Calculated values of Fermi velocity and density of states near the Fermi level for crystals of space group P2/m

The table lists the Fermi velocity and density of states near the Fermi level of 7 crystals of space group P2/m, calculated with WC in FLEUR. All structures were taken from prior relaxations with r2SCAN. No calculation was needed for the mean atomic mass, which followed from the formula.

```
crystal   mean Fermi velocity (×10⁵ m/s)  DOS within 0.2 eV of the Fermi level (states/eV per atom)  mean atomic mass (u)
AgW3                                 3.7                                                        0.7                164.85
WMo3                                 7.0                                                        0.6                117.92
CoNiPdPt                             2.7                                                        1.3                104.78
FeNiPdPt                             3.0                                                        1.0                104.01
MnNiPdPt                             3.8                                                        0.8                103.78
CrNiPdPt                             2.7                                                        1.4                103.05
AgMo3                                3.8                                                        0.8                 98.93
```

The mean Fermi velocity was 3.0 ×10⁵ m/s for the 4 crystals that contain palladium and 4.8 ×10⁵ m/s for all other entries. Where the density of states near the Fermi level was higher, the Fermi velocity was usually lower. MnNiPdPt (density of states near the Fermi level 0.8 states/eV per atom, Fermi velocity 3.8 ×10⁵ m/s) and AgW3 (density of states near the Fermi level 0.7 states/eV per atom, Fermi velocity 3.7 ×10⁵ m/s) did not fit: the crystal with the higher density of states near the Fermi level had the higher Fermi velocity.